## Crystals that contain silicon and their calculated mean nearest-neighbour distance, density and formation energy

Let's start with the table. It holds the mean nearest-neighbour distance, density and formation energy of 8 crystals that contain silicon, all computed with PBEsol in VASP.

| crystal | structure | mean nearest-neighbour distance (Å) | density (g/cm³) | formation energy (eV/atom) |
|---|---|---|---|---|
| Si3GeO8 | P-4 | 1.64 | 2.576 | −2.579 |
| SiGeSn2S8 | Pmmm | 2.40 | 3.926 | −0.188 |
| ZrMoSi4 | Cmme | 2.60 | 5.622 | −0.499 |
| LaNi2Si2 | I4/mmm | 2.49 | 6.539 | −0.830 |
| Al2SiO5 | Cmcm | 1.78 | 3.616 | −2.978 |
| Pt3RuSi3Ge | R3 | 2.48 | 12.342 | −0.476 |
| Ti3SiGe4 | P3m1 | 2.45 | 4.051 | 0.470 |
| GaCuSiO4 | C2/m | 1.77 | 5.249 | −1.755 |

The mean nearest-neighbour distance is largest for ZrMoSi4 (2.60 Å) and smallest for Si3GeO8 (1.64 Å). In general, a higher density comes with a larger mean nearest-neighbour distance in this table, with some exceptions.

Pt3RuSi3Ge and ZrMoSi4 go against the trend. Pt3RuSi3Ge has the higher density of the two (12.342 g/cm³ versus 5.622 g/cm³), but its mean nearest-neighbour distance of 2.48 Å is smaller than the 2.60 Å we get for ZrMoSi4. There is a further exception when you compare GaCuSiO4 with SiGeSn2S8. The density of GaCuSiO4 is higher (5.249 g/cm³ versus 3.926 g/cm³). Its mean nearest-neighbour distance is nevertheless smaller, 1.77 Å against 2.40 Å for SiGeSn2S8.